For 11 point defects in crystals that contain antimony, the change in volume per atom and substitution energy were calculated with PET-OMat-S, using UPET 0.3.1. The table collects the results.

```
crystal     crystal structure                                                               defect  change in volume (%)  substitution energy (eV)
LiSn2SbO6                  R3                                           Nb-doped, cell of 30 atoms                  0.02                     -2.44
Na2Mg2SbAs               Pmma                                           Se-doped, cell of 24 atoms                 -0.76                     -0.85
SrZn2Sb2                P-3m1                                           Mg-doped, cell of 30 atoms                  0.87                     -0.64
Cu2Sb                  P4/nmm  Ni-doped, −1.5% biaxial strain in the (001) plane, cell of 24 atoms                 -0.62                     -0.40
In4Sb3As                 P3m1                                           Al-doped, cell of 32 atoms                 -1.27                     -0.13
CdSnSbP                   R3m                                           As-doped, cell of 28 atoms                  0.71                     -0.08
InAlSb2                   R3m                                           Mg-doped, cell of 28 atoms                 -0.48                     -0.02
Ga7Sb3As3P                 P1                                           Be-doped, cell of 28 atoms                 -2.40                      0.38
Ga6SbAs5                 P31m                                           Be-doped, cell of 36 atoms                 -1.86                      0.38
Ga2SbAs                   R3m                                           Sn-doped, cell of 32 atoms                 -0.12                      0.56
GaSb              zinc blende                                           Pb-doped, cell of 32 atoms                  2.43                      0.96
```

Of all entries, Pb-doped GaSb shows the highest substitution energy and Nb-doped LiSn2SbO6 the lowest substitution energy. In this table, the change in volume per atom and the substitution energy show no clear relation. Each defect is neutral. Atoms removed or added are exchanged with the pure elements, and the energies refer to this exchange.